# The distance to the site's neighbours and change in volume per atom of point defects in crystals that contain lutetium, calculated

This table holds distance to the site's neighbours and change in volume per atom of 9 point defects in crystals that contain lutetium, all worked out by calculation in VASP with PBEsol.

```
crystal    crystal structure                                                                defect  mean distance to neighbours (Å)  change in volume (%)
LuBi               rock salt                                                              12.5% Hf                             3.00                -1.788
CeLuMgGe2               Cmmm                                                              12.5% Si                             2.91                -0.452
LuGa3             Cu3Au type                                                              12.5% Ta                             2.86                -1.663
LuPd3             Cu3Au type                                            Pt-doped, cell of 32 atoms                             2.83                 0.035
LuH3O3                  P6_3                                            Ca-doped, cell of 28 atoms                             2.54                 1.187
LuVS4               I4_1/amd                                            Hf-doped, cell of 36 atoms                             2.31                 2.190
Lu2O3                  P-3m1  Hf-doped, −1.5% biaxial strain in the (0001) plane, cell of 30 atoms                             2.18                -0.437
LuNi2B2C              I4/mmm                                                                10% Cu                             2.13                 0.608
LuGaO3                  P3m1                    14.3% Zr, −3.6% biaxial strain in the (0001) plane                             2.09                 3.799
```

LuBi with 12.5% Hf has the largest distance to the site's neighbours in the table, at 3.00 Å, and LuGaO3 with 14.3% Zr the smallest, at 2.09 Å. A larger change in volume per atom tends to go with a smaller distance to the site's neighbours, though not in every case.

Ca-doped LuH3O3 goes against this. Its change in volume per atom is larger than that of Hf-doped Lu2O3 (1.187 % against -0.437 %), yet its distance to the site's neighbours is larger (2.54 Å against 2.18 Å). Likewise for Hf-doped LuVS4 and LuNi2B2C with 10% Cu. The change in volume per atom of Hf-doped LuVS4 is larger (2.190 % against 0.608 %), but its distance to the site's neighbours is larger (2.31 Å against 2.13 Å). Among the crystals, the 3 that contain oxygen average 2.27 Å in distance to the site's neighbours. The others average 2.67 Å.